Given: the effective hole mass, effective electron mass, formation energy and band gap of 9 crystals of space group Imm2, as calculated with PBEsol in Quantum ESPRESSO.

| crystal | hole mass (mₑ) | electron mass (mₑ) | formation energy (eV/atom) | band gap (eV) |
|---|---|---|---|---|
| Al3B2As3P2 | 0.3 | 0.338 | −0.1407 | 0.309 |
| AlGa3InAs5 | 0.1 | 0.028 | −0.2987 | 0.357 |
| Zn6CdO7 | 0.2 | 0.080 | −1.3890 | 0.358 |
| Al3GaInAs5 | 0.2 | 0.071 | −0.3509 | 0.878 |
| AgAu3Bi4O8 | 1.6 | 0.326 | −0.7397 | 0.957 |
| Zn5TeSe3S | 0.2 | 0.100 | −0.6164 | 1.013 |
| ZrSiGeSnO8 | 1.6 | 0.315 | −2.3265 | 1.991 |
| CaMgTi2O6 | 1.0 | 0.888 | −3.0965 | 2.406 |
| ZnBe6CdO8 | 1.3 | 0.445 | −2.2348 | 2.800 |

At 2.800 eV, the band gap of ZnBe6CdO8 is the largest. At 0.309 eV, that of Al3B2As3P2 is the smallest. Where the band gap is larger, the formation energy tends to be lower. Zn5TeSe3S breaks this tendency: its band gap is larger than that of Zn6CdO7 (1.013 eV against 0.358 eV), yet its formation energy is higher (−0.6164 eV/atom against −1.3890 eV/atom). Split the table: 3 crystals contain arsenic, with a mean band gap of 0.515 eV. The others average 1.587 eV.

Band gaps calculated with PBEsol are usually smaller than measured ones.